# Data on crystals of three elements: net spin moments per atom

The values in this table are calculated net spin moments per atom for 11 crystals of three elements, obtained with LDA as implemented in VASP. The mean atomic mass is taken from the formula rather than from the calculations.

| crystal | mean atomic mass (u) | net moment per atom (μB) |
|---|---|---|
| CrAl2Fe (P4/mmm) | 40.45 | 0.00 |
| CdFeF4 (P4/mmm) | 40.71 | 0.00 |
| RbMo2O6 (Fd-3m) | 41.48 | 0.09 |
| Sr2MnO4 (I4/mmm) | 42.02 | 0.00 |
| Al4Co3Ni (Im-3m) | 42.93 | 0.00 |
| MnAlFe2 (Heusler) | 48.40 | 0.31 |
| MnCuP (Pnma) | 49.82 | 0.37 |
| LaCo3B (Pm-3m) | 65.30 | 0.13 |
| Al2CoPt (Heusler) | 76.99 | 0.17 |
| MnPdGe (P-62m) | 78.00 | 1.06 |
| Fe3CoPt8 (P2/m) | 148.93 | 1.09 |

A higher mean atomic mass is, as a rule, accompanied by a larger net spin moment per atom. Al4Co3Ni and RbMo2O6 go against this tendency. The mean atomic mass of Al4Co3Ni is higher (42.93 u against 41.48 u), yet its net spin moment per atom is smaller: 0.00 μB against 0.09 μB. LaCo3B and MnAlFe2 also break the tendency: LaCo3B has the higher mean atomic mass (65.30 u against 48.40 u), yet its net spin moment per atom is smaller (0.13 μB against 0.31 μB). At nearly equal mean atomic mass, 76.99 u for Al2CoPt and 78.00 u for MnPdGe, the two crystals differ clearly in net spin moment per atom, with 0.17 μB and 1.06 μB.